Computed density and mean nearest-neighbour distance for a set of crystals that contain tantalum

The following table holds results for 11 crystals that contain tantalum, namely their density and mean nearest-neighbour distance. These were computed with PBE in GPAW. Unlike the other columns, the mean atomic mass needs no calculation, since it is fixed by the formula alone. PBE usually gives volumes slightly larger than measured, and so densities slightly too low. Calculations of this kind do not show whether all of these crystals can be made, and some of them exist only on paper.

```
crystal,mean atomic mass (u),density (g/cm³),mean nearest-neighbour distance (Å)
Sr2TaInO6 (C2/m),57,6.81,2.12
TaNbAg2O6 (R3),59,7.77,2.03
TiTaPb2O6 (P4/mmm),74,9.33,2.16
TiTa2Si4Ge2 (C2),74,8.15,2.60
TaNbWC3 (Imm2),82,12.49,2.21
Ta3Mo3C4 (P3m1),88,11.83,2.16
TiTa7C8 (Pmmm),88,13.17,2.22
Ta3Cr3W2N4 (P4mm),94,13.58,2.11
ZrTaGe2 (R-3m),104,9.00,2.66
TaPd5 (F-43m),119,12.32,2.72
TaNbBi2 (Imm2),173,12.37,2.88
```

Looking at the mean nearest-neighbour distance column, TaNbBi2 comes out on top with 2.88 Å and TaNbAg2O6 at the bottom with 2.03 Å. In this table, a larger mean nearest-neighbour distance mostly goes along with a higher mean atomic mass. One exception is TiTa2Si4Ge2 compared with Ta3Cr3W2N4: its mean nearest-neighbour distance is larger, 2.60 Å against 2.11 Å, but its mean atomic mass of 74 u is lower than the 94 u of Ta3Cr3W2N4.